# Table of films that contain platinum with their density of states near the Fermi level and work function

I calculated the density of states near the Fermi level and work function for 10 films that contain platinum with PBE, using SIESTA, and put the results in the table below. For the geometries, I used structures that had already been relaxed with PBEsol, a different method.

| crystal | crystal structure | film | DOS within 0.2 eV of the Fermi level (states/eV per atom) | work function (eV) |
|---|---|---|---|---|
| Ni6Pt(100) | C2/m | 10.0 Å | 1.63 | 4.2 |
| CoNiPdPt(110) | P4mm | 7.5 Å | 1.32 | 4.7 |
| Fe3Pt(111) | Cu3Au type | 6.4 Å | 1.22 | 4.8 |
| AlPt3(111) | Cu3Au type | 8.9 Å | 0.87 | 5.1 |
| NiPtSiGe(010) | Pmc2_1 | 5.9 Å | 0.63 | 4.5 |
| TiAl3NiPt(010) | Amm2 | 5.8 Å | 0.61 | 4.2 |
| PdPtSiGe(100) | Pmn2_1 | 3.6 Å | 0.58 | 4.7 |
| PdPtTe2(11-20) | P-3m1 | 10.5 Å | 0.56 | 4.6 |
| Al2NiCuPt(11-20) | P3m1 | 4.1 Å | 0.49 | 4.4 |
| PdPtSi2(010) | Pmc2_1 | 18.0 Å | 0.41 | 4.7 |

As far as this table goes, the work function doesn't follow the density of states near the Fermi level in any consistent way. For the 5 crystals that contain nickel, the mean work function is 4.4 eV. For all the others it is 4.8 eV.